### Calculated volume per atom and band gap of crystals that contain barium

This table gives the volume per atom and band gap of 11 crystals that contain barium. The values come from LDA calculations run in SIESTA.

| crystal | structure | volume per atom (Å³) | band gap (eV) |
|---|---|---|---|
| Ba2ScNbO6 | Fm-3m | 13.5 | 2.65 |
| BaHf2SnO6 | Pmm2 | 13.8 | 3.19 |
| BaCdW2O8 | I-4 | 13.8 | 2.66 |
| BaCu2AsP | I4mm | 18.6 | 0.00 |
| BaSr3BiSb | Imm2 | 36.3 | 0.00 |
| BaSrTi2O6 | Fm-3m | 11.9 | 1.78 |
| Ba2NbO4 | I4/mmm | 15.4 | 0.00 |
| BaMg2N2 | P-3m1 | 15.4 | 0.95 |
| Ba2Sr2BiSb | Imm2 | 38.0 | 0.00 |
| Ba2ScTaO6 | P4/mmm | 13.5 | 0.88 |
| BaNaZr2O6 | P4/mmm | 14.1 | 0.00 |

Among the crystals, 7 contain oxygen. Their mean band gap is 1.59 eV, against 0.24 eV for the rest. The volume per atom mostly falls as the band gap rises. Crystals with a larger band gap usually show a smaller volume per atom. BaHf2SnO6 and BaSrTi2O6 go against this tendency. BaHf2SnO6 has the larger band gap of the two (3.19 eV against 1.78 eV). Yet its volume per atom is larger (13.8 Å³ against 11.9 Å³).

Band gaps calculated with LDA are usually smaller than measured ones. Measured volumes are usually slightly larger than those from LDA. The calculated densities are thus slightly too high.